Below are 10 crystals of space group R3 that contain oxygen with their shear modulus and maximum zone-centre phonon frequency without LO shift. The values come from MACE-MPA-0 calculations run in MACE 0.3.16.

```json
[
  {"crystal": "ScTi2BiO6", "shear modulus (GPa)": 43, "max. phonon at Γ, no LO shift (cm⁻¹)": 484.1},
  {"crystal": "LaRu2SbO6", "shear modulus (GPa)": 35, "max. phonon at Γ, no LO shift (cm⁻¹)": 489.1},
  {"crystal": "NaLiIr2O6", "shear modulus (GPa)": 58, "max. phonon at Γ, no LO shift (cm⁻¹)": 634.9},
  {"crystal": "TiCd2GeO6", "shear modulus (GPa)": 46, "max. phonon at Γ, no LO shift (cm⁻¹)": 651.7},
  {"crystal": "NiSiBi2O6", "shear modulus (GPa)": 62, "max. phonon at Γ, no LO shift (cm⁻¹)": 710.3},
  {"crystal": "Ni3SO6", "shear modulus (GPa)": 97, "max. phonon at Γ, no LO shift (cm⁻¹)": 716.7},
  {"crystal": "InCuSi2O6", "shear modulus (GPa)": 68, "max. phonon at Γ, no LO shift (cm⁻¹)": 725.0},
  {"crystal": "Li2TaSbO6", "shear modulus (GPa)": 93, "max. phonon at Γ, no LO shift (cm⁻¹)": 805.2},
  {"crystal": "NaNb2AgO6", "shear modulus (GPa)": 33, "max. phonon at Γ, no LO shift (cm⁻¹)": 856.0},
  {"crystal": "Nb2GeO6", "shear modulus (GPa)": 33, "max. phonon at Γ, no LO shift (cm⁻¹)": 902.0}
]
```

Knowing the maximum zone-centre phonon frequency without LO shift of a crystal here says little about its shear modulus. Ni3SO6 and InCuSi2O6 have nearly the same maximum zone-centre phonon frequency without LO shift, 716.7 cm⁻¹ and 725.0 cm⁻¹, but clearly different shear moduli: 97 GPa and 68 GPa.